**Calculated longitudinal speed of sound and elastic constant C33 of crystals that contain oxygen**

Calculations with PBEsol in Quantum ESPRESSO 7.5 gave the longitudinal speed of sound and elastic constant C33 of 14 crystals that contain oxygen. The table shows the results.

| crystal | longitudinal speed of sound (km/s) | C33 (GPa) |
|---|---|---|
| CdSO4 (I-4) | 2.285 | 13.3 |
| MgHgO2 (P3m1) | 4.036 | 214.4 |
| CaSeO4 (I4_1/a) | 5.801 | 117.0 |
| NaLiTaNbO6 (R3) | 5.844 | 219.1 |
| KRhO2 (R-3m) | 6.231 | 181.4 |
| CaZnO2 (R-3m) | 6.322 | 255.8 |
| GaInO3 (R-3) | 6.469 | 270.5 |
| HfGeO4 (I4_1/a) | 6.550 | 344.6 |
| MgZnO2 (R3m) | 6.648 | 221.9 |
| NaLiCo2O4 (R-3m) | 7.355 | 227.5 |
| ScNO4 (I4_1/amd) | 7.722 | 490.6 |
| ScAlGa2O6 (R3) | 8.070 | 314.6 |
| SrZrAl2O6 (P4/mmm) | 8.509 | 381.2 |
| Al2O3 (R-3c) | 10.642 | 464.8 |

The lowest longitudinal speed of sound belongs to CdSO4 (2.285 km/s). The highest belongs to Al2O3 (10.642 km/s). In most cases, a higher longitudinal speed of sound comes with a higher elastic constant C33. MgZnO2 and CaZnO2 break the pattern. The longitudinal speed of sound is 6.648 km/s for MgZnO2 and 6.322 km/s for CaZnO2. The elastic constant C33 is 221.9 GPa for MgZnO2 and 255.8 GPa for CaZnO2, so that of MgZnO2 is lower. NaLiCo2O4 and GaInO3 are another exception. NaLiCo2O4 has the higher longitudinal speed of sound, with 7.355 km/s against 6.469 km/s. Yet its elastic constant C33 is lower than that of GaInO3, with 227.5 GPa against 270.5 GPa.